**Calculated mean nearest-neighbour distance, density and formation energy of crystals of two elements**

For 19 crystals of two elements I calculated the mean nearest-neighbour distance, density and formation energy with SevenNet-0, running the calculations in SevenNet 0.13.0. The table lists the results.

| crystal | structure | mean nearest-neighbour distance (Å) | density (g/cm³) | formation energy (eV/atom) |
|---|---|---|---|---|
| WB2 | P6_3/mmc | 1.94 | 12.259 | −0.43 |
| Ga2O3 | Pbcn | 1.96 | 6.352 | −1.80 |
| Ti2N | I4_1/amd | 2.05 | 4.777 | −1.37 |
| GeC | rock salt | 2.19 | 6.736 | 1.20 |
| Re2N | P6_3/mmc | 2.19 | 18.240 | 0.00 |
| PdS2 | Pa-3 | 2.25 | 5.471 | −0.20 |
| WS3 | P6/mmm | 2.34 | 4.269 | −0.01 |
| Mn2As | P-62m | 2.44 | 7.556 | −0.19 |
| VSi3 | Pm-3n | 2.45 | 4.170 | −0.12 |
| Al3Cu2 | P-3m1 | 2.48 | 4.636 | −0.18 |
| FeMo2 | Fmmm | 2.54 | 9.612 | −0.06 |
| Si5Sn7 | Cm | 2.55 | 4.659 | 0.15 |
| CoTe2 | Pa-3 | 2.60 | 8.254 | −0.21 |
| Ru11Mo | Pmm2 | 2.63 | 11.797 | 0.00 |
| Fe3Pt | Cu3Au type | 2.64 | 11.511 | −0.15 |
| NiTe | NiAs type | 2.65 | 8.368 | −0.20 |
| TiW7 | P2/m | 2.68 | 17.084 | −0.10 |
| Al3Mo | Cu3Au type | 2.79 | 4.784 | −0.32 |
| CdAg | CsCl type | 2.94 | 9.304 | −0.05 |

Of all the crystals here, CdAg has the largest mean nearest-neighbour distance (2.94 Å) and WB2 the smallest mean nearest-neighbour distance (1.94 Å). In this table I see no clear relation between the mean nearest-neighbour distance and the formation energy. WB2 and Ga2O3 have nearly the same mean nearest-neighbour distance (1.94 Å and 1.96 Å), but clearly different formation energy: −0.43 eV/atom against −1.80 eV/atom.